Computed mean nearest-neighbour distance, density and lattice parameter c of crystals of space group C2 that contain iodine

For 8 crystals of space group C2 that contain iodine, the table gives the mean nearest-neighbour distance, density and lattice parameter c. The values come from calculations with PET-OMat-S, carried out in UPET. The formula alone fixes the mean atomic mass listed in the table.

```
crystal       mean nearest-neighbour distance (Å)  mean atomic mass (u)  density (g/cm³)  c (Å)
Cu2IN                                       2.052                 67.00            5.555   6.63
CsGeI2Br                                    3.127                107.85            4.381   7.23
Cd4P6ICl                                    2.452                 66.49            4.578   7.67
In4Ag3AuI4N4                                2.336                 96.47            6.377   7.96
Cd2Cu3AgI8                                  2.683                109.89            5.123   8.89
Cd4Sb6ICl                                   2.808                111.88            5.369   9.02
Cd2CuAg3I8                                  2.776                116.23            4.977   9.23
Cd4Bi6ICl                                   2.861                155.49            6.906   9.56
```

The mean atomic mass broadly follows the lattice parameter c. Compare Cd4P6ICl with Cu2IN. The lattice parameter c is 7.67 Å for Cd4P6ICl and 6.63 Å for Cu2IN. The mean atomic mass, however, is 66.49 u for Cd4P6ICl and 67.00 u for Cu2IN, so it is lower for Cd4P6ICl. Calculations of this kind do not show whether all of these crystals can be made. Some of them exist only on paper.